## Computed maximum gap near the Fermi level, change in volume per atom, substitution energy and distance to the site's neighbours for point defects in crystals that contain germanium

For 12 point defects in crystals that contain germanium we calculated the maximum gap near the Fermi level, change in volume per atom, substitution energy and distance to the site's neighbours with HSE06, using the unnamed plane-wave code. The results are collected in the table below.

```
crystal	crystal structure	defect	max. gap near the Fermi level (eV)	change in volume (%)	substitution energy (eV)	mean distance to neighbours (Å)
ZnGeO3	Pnma	S-doped, cell of 40 atoms	3.2	3.722	3.87	2.24
In2Ge2O7	C2/m	Bi-doped, cell of 33 atoms	1.4	2.451	4.47	2.07
GeO2	P4_2/mnm	Pt-doped, cell of 24 atoms	3.5	2.066	3.61	1.97
ZnGeSb2	I-42d	Te-doped, cell of 32 atoms	0.3	1.106	0.42	2.74
Ge	P4_32_12	Zn-doped, cell of 48 atoms	0.3	0.364	1.48	2.52
Ge3N4	P6_3/m	Fe-doped, cell of 42 atoms	1.7	0.304	2.23	1.86
CdGeP2	I-42d	V-doped, cell of 32 atoms	1.0	-0.071	-0.21	2.31
GeSe2	I-42d	S-doped, cell of 48 atoms	2.7	-0.409	-0.08	2.24
Ag2HgGeTe3S	Cm	As-doped, cell of 32 atoms	0.2	-0.501	1.28	2.51
Cu2GeO4	I4_1/amd	Si-doped, cell of 28 atoms	3.2	-0.834	-3.29	1.65
Na2Ge3P3	C2/m	Mg-doped, cell of 32 atoms	1.3	-0.984	1.44	3.32
Zn2GeSnAs4	I-4	Si-doped, cell of 40 atoms	0.9	-1.652	-0.01	2.39
```

Sorting by distance to the site's neighbours and by maximum gap near the Fermi level gives broadly opposite orders, since crystals with a larger distance to the site's neighbours tend to have a smaller maximum gap near the Fermi level. Mg-doped Na2Ge3P3 and As-doped Ag2HgGeTe3S go against this tendency. The distance to the site's neighbours of Mg-doped Na2Ge3P3 (3.32 Å) is larger than that of As-doped Ag2HgGeTe3S (2.51 Å), yet its maximum gap near the Fermi level (1.3 eV) is larger than the maximum gap near the Fermi level of As-doped Ag2HgGeTe3S (0.2 eV). Averaged over the 4 crystals that contain oxygen, the maximum gap near the Fermi level is 2.8 eV, compared with 1.1 eV for the remaining crystals.